Crystals of space group I4/mmm that contain oxygen: net spin moments per atom

Below are 9 crystals of space group I4/mmm that contain oxygen with their net spin moments per atom, calculated with HSE06 using the unnamed plane-wave code. The geometries used here had been relaxed with PBE first. Mean atomic masses were taken from the formulas rather than calculated.

| crystal | net moment per atom (μB) | mean atomic mass (u) |
|---|---|---|
| VO2 | 0.3 | 27.65 |
| K2NiO2 | 0.4 | 33.78 |
| Ba2MnMoO6 | 0.5 | 52.15 |
| Ba3V2O7 | 0.2 | 52.16 |
| Rb2NiO2 | 0.4 | 52.33 |
| Nd2NiO4 | 1.1 | 58.74 |
| Nd2CuO4 | 0.9 | 59.43 |
| Nd2PdO4 | 0.9 | 65.56 |
| Mn2Bi2Se2O3 | 1.1 | 81.53 |

Crystals that contain neodymium (3 of them) average 1.0 μB in net spin moment per atom, against 0.5 μB for the remainder. As a rule, a larger net spin moment per atom comes with a higher mean atomic mass here, with some exceptions. The tendency does not hold for K2NiO2 and Ba3V2O7. With 0.4 μB, K2NiO2 has a larger net spin moment per atom than Ba3V2O7 (0.2 μB), while its mean atomic mass, 33.78 u, is lower than that of Ba3V2O7 (52.16 u).